For this exercise we took 9 crystals of space group P6/mmm and calculated their net spin moment per atom and formation energy with PBEsol, using VASP. The results are in the table. We did not calculate the mean atomic mass. It came straight from the formula of each crystal.

```
crystal	mean atomic mass (u)	net moment per atom (μB)	formation energy (eV/atom)
TiAl6Co6	43.34	0.2	-0.40
LuNi5	78.07	0.2	-0.32
FeNiGe2	64.95	0.3	-0.24
FeCoSn2	88.05	0.4	-0.13
MnIrGe2	98.10	0.4	-0.08
MnCoGe2	64.78	0.4	-0.23
LuCo4B	70.25	0.6	-0.34
LaMn2Ag3	95.40	1.2	0.15
EuCo3Ag2	90.75	1.8	0.22
```

When we sorted the crystals by net spin moment per atom, the formation energy mostly rose along with it: where the net spin moment per atom was larger, the formation energy was usually higher too. The trend did not hold for every pair. LuCo4B had the larger net spin moment per atom (0.6 μB against 0.3 μB), yet its formation energy (-0.34 eV/atom) was lower than that of FeNiGe2 (-0.24 eV/atom).